### Table of minimum direct gap and ionisation energy for films that contain germanium

This page collects the calculated minimum direct gap and ionisation energy of 9 films that contain germanium, obtained with r2SCAN in VASP 6.6.1. All crystal structures had been relaxed with another method, PBEsol, before these runs.

```
crystal,crystal structure,film,minimum direct gap (eV),ionisation energy (eV)
GeSnO4(100),P-42_1m,6.9 Å,2.3,8.419
CdGeP2(110),I-42d,4.0 Å,1.5,5.843
Ge2Sn(11-20),P-3m1,"4.2 Å, H-capped",2.2,5.074
SiGe(110),zinc blende,"5.9 Å, H-capped",1.8,4.873
SiGe2Sn(11-20),R3m,"6.2 Å, H-capped",1.7,4.840
Ge4SnTe2S3(11-20),R3m,6.0 Å,0.7,4.764
GeSn(110),zinc blende,"6.5 Å, H-capped",1.5,4.754
Si3GeSn2(100),Imm2,"8.2 Å, H-capped",1.1,4.645
ZrPtGe(110),half-Heusler,4.3 Å,0.3,4.040
```

The ionisation energy ranges from 4.040 eV for ZrPtGe(110) to 8.419 eV for GeSnO4(100). Where the ionisation energy is higher, the minimum direct gap is usually larger too. CdGeP2(110) and SiGe(110) are an exception. With 5.843 eV against 4.873 eV, CdGeP2(110) has the higher ionisation energy, yet its minimum direct gap of 1.5 eV is smaller than the 1.8 eV of SiGe(110). Ge4SnTe2S3(11-20) (4.764 eV) and GeSn(110) (4.754 eV) hardly differ in ionisation energy, but their minimum direct gap is 0.7 eV and 1.5 eV.